Crystals that contain aluminium: calculated effective hole masses

We calculate the effective hole masses of 13 crystals that contain aluminium with GLLB-SC, using GPAW, and collect the results in the table below. All calculations use geometries relaxed beforehand with PBE. You do not need a calculation for the mean atomic mass, since the formula already gives it.

| crystal | structure | mean atomic mass (u) | hole mass (mₑ) |
|---|---|---|---|
| AlGa5P6 | Cm | 46.8 | 0.25 |
| AlGa2As3 | Imm2 | 65.2 | 0.15 |
| GaAlN2 | Cm | 31.2 | 0.58 |
| AlGaIn2O6 | R3 | 42.2 | 1.97 |
| Mg3Al2N4 | C2/c | 20.3 | 0.80 |
| Al2GaP3 | Cc | 36.1 | 0.34 |
| Al3SbAs2 | P3m1 | 58.8 | 0.26 |
| AlGa5P6 | P3m1 | 46.8 | 0.31 |
| Al2GaInP4 | Cm | 45.3 | 0.39 |
| AlInAsP | R3m | 61.9 | 0.23 |
| AlGaO3 | C2/m | 28.9 | 5.13 |
| GaAlAs2 | R3m | 61.6 | 0.16 |
| Al2InP3 | Cmc2_1 | 43.6 | 0.42 |

You can see a tendency for the mean atomic mass to be lower where the effective hole mass is larger. Compare AlGaIn2O6 and GaAlN2: the effective hole mass is 1.97 mₑ for AlGaIn2O6 and 0.58 mₑ for GaAlN2, while the mean atomic mass is 42.2 u and 31.2 u. So AlGaIn2O6 has the larger effective hole mass but a higher mean atomic mass. The effective hole mass is largest for AlGaO3, at 5.13 mₑ, and smallest for AlGa2As3, at 0.15 mₑ.